## Minimum direct gap, minimum optical phonon frequency, c-axis lattice thermal conductivity at 300 K and shear modulus of crystals that contain oxygen

This table covers 10 crystals that contain oxygen. For each crystal it gives the minimum direct gap, minimum optical phonon frequency, c-axis lattice thermal conductivity at 300 K and shear modulus. The values come from calculations with PBEsol, run in VASP.

```
crystal,minimum direct gap (eV),min. optical phonon at Γ (cm⁻¹),c-axis lattice thermal conductivity at 300 K (W/(m K)),shear modulus (GPa)
GaIn3Cd2O8 (R-3m),1.01,84.5,11.89,48
Ba2AuClO2 (R-3m),2.25,42.5,1.95,14
CaCdC2O6 (R-3),4.34,93.6,3.01,33
ScInO3 (R32),3.08,156.1,9.38,69
GaAgO2 (R-3m),1.84,84.1,30.62,49
BAsO4 (I-4),4.84,203.3,31.74,41
YAgO2 (P6_3/mmc),2.85,30.2,17.20,31
NaBO2 (I-42d),6.33,164.1,8.89,93
CsAlC2O6 (R-3),4.79,71.6,1.41,33
YCuO2 (P6_3/mmc),2.72,36.1,19.80,35
```

The shear modulus ranges from 14 GPa for Ba2AuClO2 to 93 GPa for NaBO2. The table shows a tendency. The shear modulus mostly grows with the minimum optical phonon frequency. CaCdC2O6 and GaAgO2 go against this tendency. The minimum optical phonon frequency of CaCdC2O6 is higher, at 93.6 cm⁻¹ against 84.1 cm⁻¹. Yet its shear modulus is lower, at 33 GPa against 49 GPa. A calculated result does not prove that a crystal can be made. Some of these crystals exist only on paper.